Listed below are 11 films with (10-10) faces with their density of states near the Fermi level and work function, as obtained from LDA calculations in SIESTA. The crystal structures were relaxed beforehand with PBE.

```
crystal	crystal structure	film	DOS within 0.2 eV of the Fermi level (states/eV per atom)	work function (eV)
CuPt(10-10)	R-3m	5.5 Å	0.83	5.28
PdTe2(10-10)	CdI2 type	7.1 Å	0.26	5.03
Nb4W2C3(10-10)	–	8 Å, W at the surface	0.76	3.97
Ta4W2C3(10-10)	–	8 Å, W at the surface	0.66	3.79
ZrTiN2(10-10)	R-3m	5.4 Å	0.56	3.59
ZrAlNi(10-10)	P-62m	17.9 Å	0.65	3.48
NbN(10-10)	NiAs type	7.8 Å	0.47	3.37
Nb2C(10-10)	–	8 Å, Nb at the surface	0.85	3.17
Ta4Nb2C3(10-10)	–	8 Å, Nb at the surface	0.76	2.98
LiMg2(10-10)	R32	6.3 Å	0.50	2.83
RbC8(10-10)	P6/mmm	17.2 Å	0.42	2.61
```

A relation between density of states near the Fermi level and work function cannot be made out from these values. Across the table, the density of states near the Fermi level ranges from 0.26 states/eV per atom for PdTe2(10-10) to 0.85 states/eV per atom for Nb2C(10-10).